Crystals that contain nickel: density, volume per atom and formation energy

We calculate the density, volume per atom and formation energy of 8 crystals that contain nickel with PBE, using GPAW, and collect the values in the table below. Unlike the other values, the mean atomic mass follows from the formula and requires no calculation.

```json
[
  {"crystal": "LaNi2BO6 (R32)", "density (g/cm³)": 5.8, "volume per atom (Å³)": 10.356, "mean atomic mass (u)": 36, "formation energy (eV/atom)": -1.48},
  {"crystal": "HfNiSn (half-Heusler)", "density (g/cm³)": 10.3, "volume per atom (Å³)": 19.076, "mean atomic mass (u)": 119, "formation energy (eV/atom)": -0.64},
  {"crystal": "NiPd5Si2Ge (Amm2)", "density (g/cm³)": 9.3, "volume per atom (Å³)": 14.336, "mean atomic mass (u)": 80, "formation energy (eV/atom)": -0.58},
  {"crystal": "Co2NiSi6 (Cmcm)", "density (g/cm³)": 4.9, "volume per atom (Å³)": 13.012, "mean atomic mass (u)": 38, "formation energy (eV/atom)": -0.45},
  {"crystal": "AlNi (Pmmn)", "density (g/cm³)": 5.6, "volume per atom (Å³)": 12.625, "mean atomic mass (u)": 43, "formation energy (eV/atom)": -0.44},
  {"crystal": "NiRuSiGe (P2_1)", "density (g/cm³)": 8.3, "volume per atom (Å³)": 13.058, "mean atomic mass (u)": 65, "formation energy (eV/atom)": -0.42},
  {"crystal": "VNiSb (half-Heusler)", "density (g/cm³)": 7.5, "volume per atom (Å³)": 17.070, "mean atomic mass (u)": 77, "formation energy (eV/atom)": -0.13},
  {"crystal": "HfNiPb5 (P4/mmm)", "density (g/cm³)": 11.6, "volume per atom (Å³)": 26.117, "mean atomic mass (u)": 182, "formation energy (eV/atom)": 0.23}
]
```

In most cases, a crystal with a larger volume per atom also has a higher mean atomic mass. The tendency does not hold for Co2NiSi6 and AlNi. With 13.012 Å³ against 12.625 Å³, Co2NiSi6 has the larger volume per atom, yet its mean atomic mass is lower: 38 u against 43 u. The volume per atom is largest for HfNiPb5, at 26.117 Å³, and smallest for LaNi2BO6, at 10.356 Å³.